**A survey of density of states near the Fermi level, density and Fermi velocity in crystals of space group I4mm**

The following table gathers calculated values of the density of states near the Fermi level, density and Fermi velocity for 10 crystals of space group I4mm. All of them come from PBE calculations carried out in GPAW.

| crystal | DOS within 0.2 eV of the Fermi level (states/eV per atom) | density (g/cm³) | mean Fermi velocity (×10⁵ m/s) |
|---|---|---|---|
| NiCuRh | 1.3 | 9.9 | 2.724 |
| AlCuRu | 1.0 | 7.9 | 2.867 |
| CoCuRu | 1.2 | 10.1 | 2.870 |
| AlCoRu | 0.7 | 8.1 | 3.032 |
| CoNiPt | 1.1 | 13.6 | 3.114 |
| WMoN2 | 0.5 | 10.6 | 3.605 |
| YInAg | 0.8 | 7.3 | 4.119 |
| PtWGe | 0.6 | 15.5 | 4.127 |
| NbWMo | 0.4 | 12.5 | 7.782 |
| GeAs | 0.3 | 5.8 | 12.907 |

Of the crystals in the table, NiCuRh has the highest density of states near the Fermi level, at 1.3 states/eV per atom, and GeAs the lowest, at 0.3 states/eV per atom. The Fermi velocity and the density of states near the Fermi level broadly run against each other: where the Fermi velocity is higher, the density of states near the Fermi level is usually lower. One exception is CoCuRu: its Fermi velocity of 2.870 ×10⁵ m/s is higher than that of AlCuRu (2.867 ×10⁵ m/s), but its density of states near the Fermi level, 1.2 states/eV per atom, is higher than the 1.0 states/eV per atom of AlCuRu. A useful split is between the 3 crystals that contain copper and the others. The mean density of states near the Fermi level is 1.2 states/eV per atom for the former and 0.6 states/eV per atom for the latter.

The calculated densities are likely slightly too low, because PBE usually gives volumes slightly larger than measured.